Listed here are 7 crystals of space group P4/nmm with their mean nearest-neighbour distance and minimum direct gap, all calculated at the SCAN level using VASP 6.6.1.

| crystal | mean nearest-neighbour distance (Å) | minimum direct gap (eV) |
|---|---|---|
| CaClF | 2.5474 | 6.3 |
| LaClO | 2.6433 | 4.6 |
| KLiSe | 2.8661 | 3.2 |
| RbLiSe | 2.9218 | 3.0 |
| CsLiSe | 2.9877 | 2.8 |
| KMnSb | 3.0258 | 1.1 |
| RbMnSb | 3.0709 | 1.0 |

Put in rising order of mean nearest-neighbour distance, the crystals are in falling order of minimum direct gap. The mean nearest-neighbour distance ranges from 2.5474 Å for CaClF to 3.0709 Å for RbMnSb.